## Films with (001) faces: calculated density of states near the Fermi level and work function

The table lists the density of states near the Fermi level and work function of 15 films with (001) faces, calculated with SCAN in GPAW 26.7.0. All calculations start from structures relaxed with PBEsol.

```
crystal           crystal structure                     film  DOS within 0.2 eV of the Fermi level (states/eV per atom)  work function (eV)
Mo(001)                         bcc                   11.0 Å                                                      0.918               3.859
TiB(001)                       Pnma                    9.1 Å                                                      0.626               3.752
TaC(001)                          –   9 Å, Ta at the surface                                                      0.287               3.487
HfC(001)                  rock salt                   11.5 Å                                                      0.128               4.243
W(001)                          bcc                    9.5 Å                                                      0.909               4.153
Hf2Ti3Si10(001)                   –  11 Å, Hf at the surface                                                      0.437               3.582
ZrTaC2(001)                       –   9 Å, Zr at the surface                                                      0.234               3.095
TiTaC2(001)                       –   9 Å, Ti at the surface                                                      0.257               4.032
TiC(001)                  rock salt                   12.9 Å                                                      0.129               4.580
TiSi2(001)                        –  11 Å, Ti at the surface                                                      0.542               3.797
Nb3W3Si8As4(001)                  –  12 Å, As at the surface                                                      0.425               4.831
CsSi(001)                      Cmcm                   11.7 Å                                                      0.270               1.535
PtGe(001)                      Pnma                   12.2 Å                                                      0.311               4.789
Ge3Sn4(001)                    C2/m                   12.1 Å                                                      0.408               4.326
NbWSi4(001)                       –  12 Å, Si at the surface                                                      0.344               4.350
```

Within this set, knowing the work function of a crystal says little about its density of states near the Fermi level. Averaged over the 5 crystals that contain carbon, the density of states near the Fermi level is 0.207 states/eV per atom, compared with 0.519 states/eV per atom for the rest.